Here we consider 17 crystals that contain germanium and report their band gaps, which were calculated at the PBE level with CP2K 2026.2. Structural relaxation had been carried out beforehand with LDA, and these structures were used without change. The mean atomic mass simply reflects the formula of each crystal and is not a calculated result.

| crystal | mean atomic mass (u) | band gap (eV) |
|---|---|---|
| ZrSiGe2O8 (Cmm2) | 33 | 2.517 |
| LuTaGe2O6 (Fm-3m) | 60 | 1.179 |
| Ru4Si3Ge (R3) | 70 | 0.202 |
| Zn2GeSnO6 (R3) | 42 | 1.965 |
| CaGeO3 (Pnma) | 32 | 2.590 |
| ZrCo6Si2Ge4 (P-6m2) | 61 | 0.000 |
| Si3GeO8 (Immm) | 24 | 3.961 |
| SiGeO4 (I4_1md) | 27 | 3.180 |
| Si2GeN4 (R3m) | 26 | 2.657 |
| Si3GeO8 (C2) | 24 | 5.021 |
| HfCo6Si2Ge4 (P-6m2) | 68 | 0.000 |
| HfSiGe2O8 (Cmm2) | 40 | 2.568 |
| HfTiSiGeO8 (I-4m2) | 38 | 2.960 |
| GeSn (NiAs type) | 96 | 0.000 |
| NiGe (Pnma) | 66 | 0.000 |
| CoNiSiGe (Pmc2_1) | 55 | 0.000 |
| Si3Ge6C (Cm) | 53 | 0.000 |

On the whole, the mean atomic mass is lower where the band gap is larger, although the trend is not strict. Not every pair follows this pattern. Although Ru4Si3Ge has a larger band gap than CoNiSiGe, 0.202 eV versus 0.000 eV, its mean atomic mass of 70 u is higher than that of CoNiSiGe, which is 55 u. For the 9 entries that contain oxygen, the mean band gap comes to 2.882 eV. The other entries average 0.357 eV.